Point defects in crystals that contain silicon: computed maximum shift of a host atom and defect formation energy

The maximum shift of a host atom and defect formation energy given below were computed for 10 point defects in crystals that contain silicon at the PET-MAD-S 1.6+D3(BJ) level, with UPET 0.3.1 used for all runs.

```
crystal     crystal structure                                                      defect  max. shift of a host atom (Å)  defect formation energy (eV)
TiSiC2                 P6_3mc  Si-on-C antisite (next to 3 Si and 1 Ti), cell of 32 atoms                            0.8                         2.008
Zn2SiGeAs4                I-4                         Si-on-Ge antisite, cell of 40 atoms                            0.1                        −0.208
SiGe5N8                    Pm           Si-on-Ge antisite (site 5 of 5), cell of 28 atoms                            0.1                        −2.482
Si3As4                  P-43m                         As-on-Si antisite, cell of 28 atoms                            0.1                         0.660
NaSi2                  P4_132                         Na-on-Si antisite, cell of 24 atoms                            0.5                         0.796
HfPtSi                   Pnma                                Pt vacancy, cell of 23 atoms                            0.1                         3.161
Si3Ge3N8                 R-3m         N vacancy (next to 3 Ge and 1 Si), cell of 27 atoms                            0.0                         3.628
SiC                      Cmmm                            F interstitial, cell of 29 atoms                            0.4                        −2.029
Si5SnC6                    Pm                   C vacancy (site 5 of 6), cell of 23 atoms                            0.2                         1.130
SiSe2                    Ibam                                Se vacancy, cell of 35 atoms                            0.4                         1.770
```

The lowest defect formation energy is obtained for the Si-on-Ge antisite in SiGe5N8 (−2.482 eV) and the highest defect formation energy for the N vacancy in Si3Ge3N8 (3.628 eV). No consistent tendency linking defect formation energy to maximum shift of a host atom can be made out from these data. All defects are taken as neutral, with energies given relative to the pure elements as the source and sink of atoms.